Calculated with PBE in VASP, the band gap, density of states near the Fermi level, surface energy and mean nearest-neighbour distance of 9 films that contain aluminium are collected in the table below.

| crystal | crystal structure | film | band gap (eV) | DOS within 0.2 eV of the Fermi level (states/eV per atom) | surface energy (J/m²) | mean nearest-neighbour distance (Å) |
|---|---|---|---|---|---|---|
| TiAlC2(10-10) | R-3m | 4.4 Å | 0.000 | 0.484 | 2.283 | 1.87 |
| Ti4Al2CN(10-10) | P-3m1 | 7.9 Å | 0.000 | 0.747 | 2.495 | 2.23 |
| AlNiCu(010) | Imm2 | 6.6 Å | 0.000 | 0.542 | 1.823 | 2.46 |
| Al6Co2CuIr3(10-10) | P-3m1 | 10.9 Å | 0.000 | 0.453 | 2.047 | 2.49 |
| Al3NiRhIr(110) | P4mm | 6.3 Å | 0.000 | 0.453 | 1.724 | 2.52 |
| Al4RuMo(100) | Cmmm | 4.5 Å | 0.000 | 0.924 | 1.611 | 2.61 |
| Al5Ni(100) | C2/m | 6.7 Å | 0.000 | 0.490 | 0.850 | 2.67 |
| Ti2AlGa(110) | P4/mmm | 6.0 Å | 0.000 | 1.252 | 1.585 | 2.77 |
| Al2Cd(100) | I4/mmm | 6.1 Å | 0.000 | 0.469 | 0.691 | 2.85 |

Where mean nearest-neighbour distance is larger, surface energy is usually lower. One exception: Ti4Al2CN(10-10) has the larger mean nearest-neighbour distance (2.23 Å against 1.87 Å for TiAlC2(10-10)), yet its surface energy (2.495 J/m²) is higher than that of TiAlC2(10-10) (2.283 J/m²). The highest surface energy in the table belongs to Ti4Al2CN(10-10) (2.495 J/m²), the lowest to Al2Cd(100) (0.691 J/m²). Mean surface energy: 2.121 J/m² for the 3 crystals that contain titanium, 1.458 J/m² for all others.